### Shear modulus and longitudinal speed of sound across crystals that contain zirconium

Below you'll find shear modulus and longitudinal speed of sound for 14 crystals that contain zirconium. These are calculated values (PET-OMat-S, run in UPET 0.3.1).

```json
[
  {"crystal": "ZrTi3CrN5 (Cm)", "shear modulus (GPa)": 139.6, "longitudinal speed of sound (km/s)": 8.4},
  {"crystal": "Zr3CN2 (I4/mmm)", "shear modulus (GPa)": 149.7, "longitudinal speed of sound (km/s)": 7.9},
  {"crystal": "Zr5HfN6 (P-6m2)", "shear modulus (GPa)": 138.4, "longitudinal speed of sound (km/s)": 7.2},
  {"crystal": "Zr3V2MoSi3 (Amm2)", "shear modulus (GPa)": 80.6, "longitudinal speed of sound (km/s)": 6.5},
  {"crystal": "ZrHfRuN3 (P2_1/m)", "shear modulus (GPa)": 115.5, "longitudinal speed of sound (km/s)": 6.2},
  {"crystal": "ZrTa2N3 (P-6m2)", "shear modulus (GPa)": 127.8, "longitudinal speed of sound (km/s)": 6.1},
  {"crystal": "ZrTaAlC (P-3m1)", "shear modulus (GPa)": 97.1, "longitudinal speed of sound (km/s)": 5.8},
  {"crystal": "Zr2TiPtSi4 (Pm)", "shear modulus (GPa)": 52.3, "longitudinal speed of sound (km/s)": 5.5},
  {"crystal": "ZrTaIr2Si2 (Pmn2_1)", "shear modulus (GPa)": 98.8, "longitudinal speed of sound (km/s)": 5.3},
  {"crystal": "Zr2FePd3 (R-3m)", "shear modulus (GPa)": 57.1, "longitudinal speed of sound (km/s)": 4.9},
  {"crystal": "ZrHfSn (P-62m)", "shear modulus (GPa)": 50.3, "longitudinal speed of sound (km/s)": 4.3},
  {"crystal": "ZrCuSn2 (P4/nmm)", "shear modulus (GPa)": 42.2, "longitudinal speed of sound (km/s)": 4.3},
  {"crystal": "ZrNiPt2Ge4 (Pm)", "shear modulus (GPa)": 23.6, "longitudinal speed of sound (km/s)": 3.9},
  {"crystal": "Zr2HfO6 (C2)", "shear modulus (GPa)": 9.6, "longitudinal speed of sound (km/s)": 3.6}
]
```

Broadly, the crystals with a higher shear modulus are the ones with a higher longitudinal speed of sound, though there are exceptions. It doesn't hold for ZrTa2N3 and Zr3V2MoSi3. With 127.8 GPa against 80.6 GPa, ZrTa2N3 has the higher shear modulus of the two, yet its longitudinal speed of sound (6.1 km/s) is lower than that of Zr3V2MoSi3 (6.5 km/s). Taking the 5 crystals that contain nitrogen as one group, their mean longitudinal speed of sound is 7.2 km/s, while the other crystals average 4.9 km/s.